### Isotopically pure lattice thermal conductivity at 300 K and Debye temperature across crystals that contain phosphorus

We look at 21 crystals that contain phosphorus. Their isotopically pure lattice thermal conductivity at 300 K and Debye temperature were calculated with PBEsol. The code was the unnamed code.

| crystal | structure | lattice thermal conductivity at 300 K, single isotopes (W/(m K)) | elastic Debye temperature (K) |
|---|---|---|---|
| CuPSe | Pnma | 6.81 | 294.5 |
| In6Sb5P | Pmm2 | 7.26 | 203.5 |
| GaIn4Sb2P3 | Imm2 | 8.04 | 253.1 |
| In3SbAsP | P3m1 | 9.74 | 229.4 |
| In5SbAs3P | R3m | 9.81 | 229.6 |
| In6SbAs4P | P3m1 | 9.95 | 229.6 |
| In4SbAs2P | R3m | 10.09 | 229.3 |
| In6SbP5 | P3m1 | 11.04 | 260.9 |
| CdSnAsP | I2_12_12_1 | 11.20 | 250.3 |
| Ga5Sb3P2 | R3m | 15.25 | 300.6 |
| In7As6P | R3m | 18.71 | 243.2 |
| In6As5P | P3m1 | 18.99 | 242.2 |
| GaIn2As2P | I-4m2 | 21.85 | 280.9 |
| Al6SbAs3P2 | P3m1 | 24.34 | 386.1 |
| In3AsP2 | P-4m2 | 26.46 | 273.1 |
| Al3SbAsP | P3m1 | 26.81 | 367.9 |
| Al2PN | Pmn2_1 | 28.65 | 581.9 |
| In2AsP | P3m1 | 30.27 | 258.3 |
| Al5InP6 | P3m1 | 32.13 | 457.6 |
| Al6As5P | P3m1 | 40.88 | 393.2 |
| B2PN | Pmn2_1 | 82.12 | 1271.3 |

Isotopically pure lattice thermal conductivity at 300 K and Debye temperature tend to go together. Where the isotopically pure lattice thermal conductivity at 300 K is higher, the Debye temperature is usually higher too. The tendency does not hold for In6As5P and CuPSe. The isotopically pure lattice thermal conductivity at 300 K is 18.99 W/(m K) for In6As5P and 6.81 W/(m K) for CuPSe. The Debye temperature is 242.2 K for In6As5P and 294.5 K for CuPSe, so lower for In6As5P. The highest isotopically pure lattice thermal conductivity at 300 K in the table belongs to B2PN. The lowest belongs to CuPSe.